### Mean nearest-neighbour distance and surface energy across films with (110) faces

We run LDA calculations in SIESTA on 17 films with (110) faces and collect their mean nearest-neighbour distance and surface energy in the table below.

| crystal | crystal structure | film | mean nearest-neighbour distance (Å) | surface energy (J/m²) |
|---|---|---|---|---|
| MgF2(110) | rutile | 13.1 Å | 1.94 | 0.9 |
| NbC(110) | zinc blende | 6.8 Å | 2.02 | 2.4 |
| MgO(110) | rock salt | 8.9 Å | 2.03 | 2.7 |
| InN(110) | zinc blende | 5.3 Å | 2.09 | 1.7 |
| ScInN2(110) | P4/mmm | 6.9 Å | 2.21 | 1.3 |
| FeSi2(110) | fluorite | 3.8 Å | 2.27 | 1.9 |
| MnNiSb(110) | half-Heusler | 4.1 Å | 2.37 | 1.7 |
| GaAs(110) | zinc blende | 4.0 Å | 2.40 | 0.7 |
| Al2PtRh(110) | P4/mmm | 4.4 Å | 2.54 | 1.9 |
| CdSe(110) | zinc blende | 4.3 Å | 2.56 | 0.4 |
| InCuTe2(110) | I-42d | 8.7 Å | 2.58 | 0.5 |
| GaSb(110) | zinc blende | 4.3 Å | 2.60 | 0.6 |
| InAs(110) | zinc blende | 10.9 Å | 2.62 | 0.7 |
| Li2InPd(110) | F-43m | 6.7 Å | 2.62 | 1.2 |
| MgCdAg2(110) | Heusler | 4.7 Å | 2.81 | 1.2 |
| Na2Te(110) | antifluorite | 10.2 Å | 3.02 | 0.4 |
| In(110) | bcc | 13.1 Å | 3.16 | 0.5 |

If we scan the mean nearest-neighbour distance column, In(110) comes out on top and MgF2(110) ends up at the bottom. If we compare any two crystals, the one with the larger mean nearest-neighbour distance most often has the lower surface energy. Take Al2PtRh(110) and MgF2(110). The mean nearest-neighbour distance of Al2PtRh(110) is larger, 2.54 Å against 1.94 Å, but its surface energy, 1.9 J/m², is higher than that of MgF2(110), 0.9 J/m². Compare Al2PtRh(110) and CdSe(110). Their mean nearest-neighbour distance is nearly equal (2.54 Å and 2.56 Å), while their surface energy is clearly apart (1.9 J/m² and 0.4 J/m²).